The following table holds calculated volume per atom and longitudinal speed of sound for 11 crystals that contain zinc. The calculations used MACE-MPA-0 and were run in MACE 0.3.16.

```
crystal	volume per atom (Å³)	longitudinal speed of sound (km/s)
ThLaZn4 (Pmma)	22.103	3.4
CaZnO2 (C2/m)	12.249	6.2
Mg2ZnHgO4 (P4mm)	11.830	5.0
Zn3WN4 (Pmc2_1)	12.903	4.6
LaCeZn17 (R3m)	16.629	4.4
Li2ZnSnS4 (I-42m)	21.661	4.6
Zn3CuO4 (Amm2)	12.350	5.4
ZnHgSe2 (P3m1)	27.156	3.2
Zn3HgTe2S2 (P3m1)	26.385	3.1
Ca2ZnCdO4 (Cm)	15.765	5.3
Mg2Zn3CdTe2Se4 (Cm)	27.948	3.9
```

The volume per atom and the longitudinal speed of sound mostly move in opposite directions: crystals with a larger volume per atom usually show a lower longitudinal speed of sound. Compare Zn3CuO4 and Mg2ZnHgO4: the first has the larger volume per atom, 12.350 Å³ against 11.830 Å³, but its longitudinal speed of sound is higher, 5.4 km/s against 5.0 km/s.

The highest longitudinal speed of sound in the table belongs to CaZnO2, the lowest longitudinal speed of sound to Zn3HgTe2S2. Averaged over the 4 crystals that contain oxygen, the longitudinal speed of sound is 5.5 km/s. Over the remaining crystals it is 3.9 km/s.